Each row gives density, formation energy and mean nearest-neighbour distance for one of 15 crystals of three elements. The values come from optB88-vdW calculations in SIESTA.

| crystal | structure | density (g/cm³) | formation energy (eV/atom) | mean nearest-neighbour distance (Å) |
|---|---|---|---|---|
| Cd3SnO | Pm-3m | 7.5 | −0.2562 | 2.550 |
| AlCu2Ir | R3m | 10.8 | −0.2355 | 2.509 |
| Ta3NbW4 | Pmmm | 16.7 | −0.0858 | 2.789 |
| GaIn3N4 | P3m1 | 6.4 | −0.2469 | 2.111 |
| Zr3CN | R3c | 6.6 | −1.2668 | 2.284 |
| Cd6Se5S | R3 | 5.3 | −0.6383 | 2.634 |
| Co4Si3Ge | P2_1 | 6.6 | −0.3548 | 2.303 |
| TiCoSi | P-62m | 5.7 | −0.7518 | 2.423 |
| CdPSe3 | R-3 | 5.1 | −0.3062 | 2.368 |
| TiMoSi2 | P2_1/m | 5.6 | −0.4104 | 2.533 |
| Sc3GaO6 | R3 | 4.4 | −3.5373 | 2.022 |
| Hg6Se5S | Cm | 7.4 | −0.2628 | 2.679 |
| ZnSnS2 | Imma | 4.1 | −0.4773 | 2.535 |
| CdSnS2 | P4mm | 4.9 | −0.4846 | 2.683 |
| CoCuPt | P3m1 | 13.3 | 0.0452 | 2.565 |

Crystals with a higher density mostly have a higher formation energy as well. Zr3CN and CdPSe3 go against this tendency. Zr3CN has the higher density of the two (6.6 g/cm³ against 5.1 g/cm³). Yet its formation energy is lower: −1.2668 eV/atom against −0.3062 eV/atom. TiCoSi is another exception. It has the higher density (5.7 g/cm³ against 4.1 g/cm³ for ZnSnS2), but its formation energy is lower: −0.7518 eV/atom against −0.4773 eV/atom. Of all crystals listed, Ta3NbW4 has the highest density (16.7 g/cm³) and ZnSnS2 the lowest (4.1 g/cm³).